For 8 films that contain arsenic, the table gives ionisation energy, electron affinity and surface energy as calculated with r2SCAN in VASP 6.6.1.

```
crystal             crystal structure    film  ionisation energy (eV)  electron affinity (eV)  surface energy (J/m²)
In2SbAs(11-20)                   P3m1   8.9 Å                    5.13                     3.9                   0.39
In6SbAs2P3(10-10)                P31m  13.0 Å                    5.15                     4.0                   0.52
SbAs(11-20)                       R3m  14.2 Å                    4.75                     4.6                   0.55
Al2GaIn2As5(11-20)                R3m   8.3 Å                    5.38                     3.9                   0.64
Ga2In3As5(100)                   Imm2   6.3 Å                    5.21                     4.5                   0.65
PdAsSe(110)                     P2_13   4.3 Å                    5.07                     4.9                   0.71
Al4GaAs5(010)                      Cm   6.0 Å                    5.58                     4.9                   0.89
BAs(110)                  zinc blende  11.8 Å                    5.32                     4.9                   1.60
```

- Crystals with a higher surface energy mostly have a larger electron affinity as well, though not without exceptions.
- Compare Al2GaIn2As5(11-20) with In6SbAs2P3(10-10): Al2GaIn2As5(11-20) has the higher surface energy, 0.64 J/m² against 0.52 J/m², and still its electron affinity (3.9 eV) is smaller than that of In6SbAs2P3(10-10) (4.0 eV).
- BAs(110) shows the highest surface energy here (1.60 J/m²), In2SbAs(11-20) the lowest (0.39 J/m²).